The table lists the density of states near the Fermi level and formation energy of 15 crystals of space group Pmm2, calculated with PBE in GPAW.

| crystal | DOS within 0.2 eV of the Fermi level (states/eV per atom) | formation energy (eV/atom) |
|---|---|---|
| AlAg6Sb | 0.28 | −0.01 |
| HfVSiGe | 0.64 | −0.25 |
| CdPbSeS | 0.05 | −0.47 |
| ZrPd6Mo | 0.70 | −0.42 |
| ZrTaSi2 | 0.53 | −0.37 |
| ZnAg6Si | 0.25 | 0.06 |
| HfTi2NbSi4 | 0.59 | −0.45 |
| Zn3Pt3SnSb | 0.29 | −0.23 |
| CuRu3 | 1.24 | 0.23 |
| ZrV3Si4 | 0.76 | −0.31 |
| VPtIrRe | 0.58 | −0.39 |
| CuAg5Sn2 | 0.29 | 0.01 |
| AgRh3B4 | 0.61 | 0.03 |
| TiAl4Co2Mo | 0.86 | −0.20 |
| HfTa3Si4 | 0.46 | −0.29 |

Knowing the density of states near the Fermi level of a crystal in this table says little about its formation energy. The highest density of states near the Fermi level belongs to CuRu3 with 1.24 states/eV per atom, the lowest density of states near the Fermi level to CdPbSeS with 0.05 states/eV per atom.